## Results for crystals of three elements: minimum optical phonon frequency and Poisson's ratio

The table below lists the minimum optical phonon frequency and Poisson's ratio of 13 crystals of three elements, which I calculated with PBE in GPAW 26.7.0.

```
crystal            min. optical phonon at Γ (cm⁻¹)  Poisson's ratio
Li2PdH4 (I4/mmm)                            210.05            0.336
MgFeCo2 (Heusler)                           190.66            0.294
YGaN2 (P-4m2)                               160.67            0.378
Al2PN (R3m)                                 151.61            0.278
HfMoN2 (P-6m2)                              150.10            0.240
SiGeS4 (I-4)                                 99.52            0.207
YInAg (I4mm)                                 97.73            0.313
ZnSnAs2 (I-42d)                              61.02            0.262
Si2Ge3Sn (I-4m2)                             60.18            0.214
MgHgS2 (P3m1)                                48.45            0.356
LiInTe2 (I-42d)                              43.48            0.306
AlIn2Sb3 (I-4m2)                             39.46            0.265
Ga2InBi3 (I-4m2)                             27.66            0.292
```

I find the highest Poisson's ratio for YGaN2, at 0.378, and the lowest for SiGeS4, at 0.207. A plot of Poisson's ratio against minimum optical phonon frequency for these crystals would show no clear trend. For SiGeS4 and YInAg the minimum optical phonon frequency is nearly the same, 99.52 cm⁻¹ and 97.73 cm⁻¹, whereas the Poisson's ratio is clearly different, 0.207 and 0.313.